Computed formation energy and mean nearest-neighbour distance of crystals that contain niobium

Below are calculated formation energy and mean nearest-neighbour distance for 16 crystals that contain niobium. The calculations used HSE06 and ran in the unnamed code.

| crystal | structure | formation energy (eV/atom) | mean nearest-neighbour distance (Å) |
|---|---|---|---|
| LiNbO3 | R3c | -2.659 | 1.9055 |
| KNbO3 | R3m | -2.595 | 2.0488 |
| NbGaO4 | P2/c | -2.414 | 1.9131 |
| TiNb2MoN4 | P3m1 | -1.041 | 2.1680 |
| Nb2V2CN3 | P4mm | -0.873 | 2.0439 |
| Nb4WC2N3 | P-6m2 | -0.872 | 2.2062 |
| Ti7NbC4 | R3m | -0.777 | 2.0876 |
| NbAl3 | I4/mmm | -0.521 | 2.7065 |
| TaNbAl6 | P4/mmm | -0.461 | 2.7092 |
| TaNbPd2 | Pmma | -0.450 | 2.6870 |
| Nb2Pd | P4/nmm | -0.300 | 2.7381 |
| TaNbMo4 | Cmmm | -0.165 | 2.7313 |
| TaNb3 | Fm-3m | 0.003 | 2.8532 |
| NbCu2 | Immm | 0.161 | 2.6165 |
| TaNb2In | P2/m | 0.173 | 2.7789 |
| Nb2CrMo3 | R-3m | 0.255 | 2.6688 |

At the top for mean nearest-neighbour distance stands TaNb3, with 2.8532 Å. At the bottom stands LiNbO3, with 1.9055 Å. Crystals with a larger mean nearest-neighbour distance mostly have a higher formation energy as well. The rule is not strict, though. Nb2Pd and Nb2CrMo3 go against the trend. The mean nearest-neighbour distance is 2.7381 Å for Nb2Pd and 2.6688 Å for Nb2CrMo3. But the formation energy is -0.300 eV/atom for Nb2Pd and 0.255 eV/atom for Nb2CrMo3, so it is lower for Nb2Pd. A further case involves TaNbAl6 and NbCu2. With a mean nearest-neighbour distance of 2.7092 Å, TaNbAl6 is ahead of NbCu2, which has 2.6165 Å. But the formation energy of TaNbAl6 comes to -0.461 eV/atom, and that of NbCu2 to 0.161 eV/atom. So the formation energy of TaNbAl6 is lower.